**Values of minimum direct gap and effective electron mass for a set of crystals that contain germanium**

Here we have 6 crystals that contain germanium. For each one the table gives the minimum direct gap and effective electron mass. These are calculated values, from optB86b-vdW runs in VASP. A note on structures. These were relaxed with rVV10 before the calculations here.

| crystal | minimum direct gap (eV) | electron mass (mₑ) |
|---|---|---|
| GeSnS4 (P-3m1) | 1.010 | 0.407 |
| Sc2Ge2Te5 (P-3m1) | 0.849 | 0.530 |
| ScGeSb3S7 (P3m1) | 0.697 | 0.261 |
| Ge3SnTeSe3 (Pm) | 0.697 | 0.393 |
| InGeSb3S7 (P3m1) | 0.565 | 0.237 |
| GeBiSb3S7 (P3m1) | 0.450 | 0.217 |

Now compare minimum direct gap and effective electron mass. Crystals with a larger minimum direct gap mostly have a larger effective electron mass as well. This is a tendency, not a strict rule. The trend does not hold for every pair. Compare GeSnS4 with Sc2Ge2Te5. The minimum direct gap of GeSnS4 is 1.010 eV, that of Sc2Ge2Te5 is 0.849 eV. But the effective electron mass of GeSnS4 is smaller, at 0.407 mₑ against 0.530 mₑ. Which crystal has the largest minimum direct gap? It is GeSnS4, at 1.010 eV. The smallest belongs to GeBiSb3S7, at 0.450 eV.